Maximum shift of a host atom and outward shift of the neighbours of selected point defects in crystals that contain copper

The following table summarizes calculated maximum shift of a host atom and outward shift of the neighbours for 8 point defects in crystals that contain copper. The calculations employed PBE+D3(BJ) as implemented in VASP 6.6.1.

```
crystal	crystal structure	defect	max. shift of a host atom (Å)	mean outward shift of neighbours (Å)
CuTe	Pmmn	Cu vacancy, cell of 31 atoms	0.165	-0.088
CuSnO2	P4mm	Sn-on-Cu antisite, cell of 32 atoms	0.262	0.003
ZnCuCl4	P-4m2	Zn-on-Cu antisite, cell of 24 atoms	0.042	0.037
CuSn3O4	P4mm	Cu vacancy, cell of 31 atoms	0.191	0.053
Sr2CuBr2O2	I4/mmm	Br vacancy, cell of 34 atoms	0.089	0.058
CuC2S2N2	P-1	S vacancy, cell of 27 atoms	0.592	0.145
Cu3BiSe2ClO8	Pmmn	Cu vacancy (site 1 of 2), cell of 29 atoms	0.822	0.156
CuBiSCl2	Cmcm	S vacancy, cell of 29 atoms	0.880	0.483
```

The outward shift of the neighbours generally follows the maximum shift of a host atom, being larger in crystals whose maximum shift of a host atom is larger. This tendency is not without exceptions. Although the Sn-on-Cu antisite in CuSnO2 has the larger maximum shift of a host atom (0.262 Å against 0.089 Å for the Br vacancy in Sr2CuBr2O2), its outward shift of the neighbours of 0.003 Å is smaller than that of the Br vacancy in Sr2CuBr2O2, 0.058 Å. Likewise, the Cu vacancy in CuTe does not follow the trend when compared with the Zn-on-Cu antisite in ZnCuCl4: its maximum shift of a host atom is larger (0.165 Å against 0.042 Å), whereas its outward shift of the neighbours, at −0.088 Å, is smaller than the 0.037 Å of the Zn-on-Cu antisite in ZnCuCl4. The largest maximum shift of a host atom in the table, 0.880 Å, belongs to the S vacancy in CuBiSCl2, and the smallest, 0.042 Å, to the Zn-on-Cu antisite in ZnCuCl4.